## Computed volume per atom and minimum direct gap of crystals of space group I4/mmm

The following table covers 11 crystals of space group I4/mmm and gives their volume per atom and minimum direct gap as calculated with PBE+D3(BJ) in Quantum ESPRESSO 7.5. The calculations do not produce the mean atomic mass. The formula determines it.

| crystal | volume per atom (Å³) | minimum direct gap (eV) | mean atomic mass (u) |
|---|---|---|---|
| SrO2 | 14.0 | 3.07 | 39.87 |
| CaO2 | 12.2 | 3.01 | 24.03 |
| BaO2 | 16.8 | 2.33 | 56.44 |
| SnF4 | 13.9 | 3.35 | 38.94 |
| SnBr4 | 31.8 | 0.59 | 87.67 |
| BaSe2 | 32.0 | 1.06 | 98.42 |
| SnCl4 | 27.0 | 1.45 | 52.10 |
| Rb2MgF4 | 16.5 | 6.57 | 38.75 |
| K2MgF4 | 15.0 | 6.78 | 25.50 |
| CaSe2 | 25.1 | 0.40 | 66.01 |
| Sr4As2O | 26.9 | 1.21 | 73.76 |

At 32.0 Å³, the volume per atom of BaSe2 is the largest in the set. CaO2 has the smallest, 12.2 Å³. Crystals with a larger volume per atom mostly have a higher mean atomic mass as well. The trend fails for SnCl4 against CaSe2: SnCl4 leads in volume per atom (27.0 Å³ against 25.1 Å³), but its mean atomic mass is lower (52.10 u against 66.01 u). The pair of Rb2MgF4 and SrO2 likewise runs against the trend. Although Rb2MgF4 has a larger volume per atom (16.5 Å³, against 14.0 Å³), its mean atomic mass is lower, at 38.75 u compared with 39.87 u for SrO2.